# A comparison of change in volume per atom and distance to the site's neighbours in phosphorus-doped crystals

Listed below are the change in volume per atom and distance to the site's neighbours of 8 phosphorus-doped crystals, as obtained from calculations at the PBEsol level with VASP 6.6.1.

```
crystal,crystal structure,defect,change in volume (%),mean distance to neighbours (Å)
AlGa2N3,I-4m2,"P-doped, cell of 30 atoms",4.109,2.2181
ZrTiCN,R3m,"P-doped, cell of 28 atoms",3.401,2.4082
CuO,P4_2/mmc,"P-doped, cell of 32 atoms",3.314,2.1599
TaWN2,P-6m2,"P-doped, cell of 36 atoms",2.695,2.3369
ZrHf3C3N,R3m,"P-doped, cell of 32 atoms",2.587,2.4344
Zr2AlC,P6_3/mmc,"P-doped, cell of 32 atoms",2.032,2.4351
CuAgS,Pnma,"P-doped, cell of 24 atoms",0.521,2.3295
Zn3SeS2,P3m1,"P-doped, cell of 24 atoms",-0.014,2.2950
```

For the crystals listed, change in volume per atom and distance to the site's neighbours appear to be unrelated, at least in any clear way. Of the crystals in the table, 3 contain zirconium. Their distance to the site's neighbours averages 2.4259 Å, against 2.2679 Å for the others. With a distance to the site's neighbours of 2.4351 Å, P-doped Zr2AlC stands at the top of the set. P-doped CuO stands at the bottom, with 2.1599 Å.